The following table contains the calculated volume per atom and minimum optical phonon frequency for 15 crystals that contain lanthanum. All values were obtained with CHGNet 0.3.0 in the chgnet package.

```
crystal	volume per atom (Å³)	min. optical phonon at Γ (cm⁻¹)
La2AlBiO6 (P4/mmm)	14.5	-315.6
La2TiCdO6 (Fm-3m)	13.7	-313.9
La2TiRuO6 (P4/mmm)	12.6	-248.5
La2CrSnO6 (P4/mmm)	13.3	-175.7
LaGdV2O6 (P4/mmm)	12.1	-156.5
K2La2Sn3O10 (I4/mmm)	15.2	-115.7
LaCuMo2O6 (P4/mmm)	13.1	-106.0
K2La2Hf3O10 (I4/mmm)	15.3	-94.2
La2GaFeO6 (R-3)	12.3	-27.8
LaLu2FeO6 (Amm2)	13.3	65.1
LaLu2AlO6 (Amm2)	12.9	72.0
LaFe2BiO6 (R3)	12.7	73.9
LaCo2B2 (I4/mmm)	13.0	76.9
LaPtBi (half-Heusler)	28.2	81.2
LaAlO3 (cubic perovskite)	11.1	90.0
```

- Of the crystals in the table, LaPtBi had the largest volume per atom (28.2 Å³) and LaAlO3 the smallest volume per atom (11.1 Å³).
- A comparison of the minimum optical phonon frequency with the volume per atom revealed no systematic connection for these crystals.
- For the 3 crystals that contain bismuth, the volume per atom averaged 18.5 Å³. The other crystals averaged 13.2 Å³.

Where a phonon frequency appears as a negative value in the table, it stands for an imaginary frequency. Such frequencies indicated that the structure in this form was not stable.